The table lists the transverse speed of sound and mean nearest-neighbour distance of 11 crystals of three elements, calculated with rSCAN in GPAW. The mean atomic mass column is derived from the formula, not from the calculations.

| crystal | structure | transverse speed of sound (km/s) | mean atomic mass (u) | mean nearest-neighbour distance (Å) |
|---|---|---|---|---|
| RbKTe | half-Heusler | 1.438 | 84.1 | 3.63 |
| NaLi3I4 | Pm-3m | 1.778 | 68.9 | 3.08 |
| CsLiSe | P4/nmm | 1.737 | 72.9 | 3.00 |
| Sr3PbO | Pm-3m | 2.483 | 97.2 | 2.80 |
| NaLiS | half-Heusler | 2.937 | 20.7 | 2.68 |
| TiPdGe | half-Heusler | 2.762 | 75.6 | 2.56 |
| LiZnAs | half-Heusler | 3.140 | 49.1 | 2.56 |
| TiNiSn | half-Heusler | 3.248 | 75.1 | 2.55 |
| LiZnP | half-Heusler | 3.944 | 34.4 | 2.47 |
| TiNiGe | half-Heusler | 3.748 | 59.7 | 2.43 |
| Al4AsP3 | I-42m | 4.299 | 34.5 | 2.38 |

The transverse speed of sound ranges from 1.438 km/s for RbKTe to 4.299 km/s for Al4AsP3. In general, the mean nearest-neighbour distance is smaller where the transverse speed of sound is higher. An exception appears when NaLi3I4 is compared with CsLiSe. With a transverse speed of sound of 1.778 km/s against 1.737 km/s, NaLi3I4 has the higher transverse speed of sound, while its mean nearest-neighbour distance (3.08 Å) is larger than that of CsLiSe (3.00 Å).